## Computed density of states near the Fermi level and work function of films with (10-10) faces

The table below lists density of states near the Fermi level and work function for 13 films with (10-10) faces, all calculated with PBEsol in CP2K. The structures used here had already been relaxed with r2SCAN.

| crystal | crystal structure | film | DOS within 0.2 eV of the Fermi level (states/eV per atom) | work function (eV) |
|---|---|---|---|---|
| NbMo2(10-10) | P-3m1 | 3.9 Å | 1.2 | 4.320 |
| Ta2C(10-10) | CdI2 type | 5.4 Å | 1.0 | 3.769 |
| ZrAl2(10-10) | P6_3/mmc | 4.6 Å | 0.9 | 3.935 |
| Ta2NbP3(10-10) | P-62m | 4.9 Å | 0.8 | 4.559 |
| Zr3Ti3SiGe2(10-10) | P-62m | 18.2 Å | 0.8 | 3.642 |
| CaMg2(10-10) | P6_3/mmc | 5.4 Å | 0.7 | 2.850 |
| RhPb(10-10) | P6/mmm | 13.1 Å | 0.6 | 4.060 |
| Ti3In3Ir2(10-10) | P-62m | 12.6 Å | 0.6 | 4.274 |
| NiAs(10-10) | NiAs type | 15.6 Å | 0.6 | 4.893 |
| PdTe(10-10) | NiAs type | 14.4 Å | 0.5 | 4.764 |
| Zr2TaC3(10-10) | P-3m1 | 8.4 Å | 0.4 | 3.800 |
| WB3(10-10) | R-3m | 6.0 Å | 0.4 | 5.421 |
| HfN(10-10) | NiAs type | 13.5 Å | 0.3 | 3.735 |

The work function runs from 2.850 eV for CaMg2(10-10) up to 5.421 eV for WB3(10-10). In this table, the work function and the density of states near the Fermi level show no clear relation to each other. Although NbMo2(10-10) and Ti3In3Ir2(10-10) share nearly the same work function, 4.320 eV and 4.274 eV, their densities of states near the Fermi level of 1.2 states/eV per atom and 0.6 states/eV per atom are clearly different.